**Debye temperature and elastic constant C12 for a set of crystals of the Cu3Au type**

For this exercise I calculated the Debye temperature and elastic constant C12 of 12 crystals of the Cu3Au type with PBEsol, running CP2K 2026.2, and collected the results in the table below.

```
crystal,elastic Debye temperature (K),C12 (GPa)
TaPt3,280.60,238
NbPt3,309.78,230
TiPt3,365.48,213
AlNi3,526.39,168
AlPd3,352.87,167
TiNi3,542.85,165
TiPd3,428.92,164
Cd3Mo,288.00,98
TaCd3,271.73,92
NbCd3,297.19,85
TiAl3,608.43,68
CaIn3,214.37,31
```

The highest Debye temperature in the table belongs to TiAl3 (608.43 K), the lowest to CaIn3 (214.37 K). I find no clear connection between Debye temperature and elastic constant C12 among these crystals.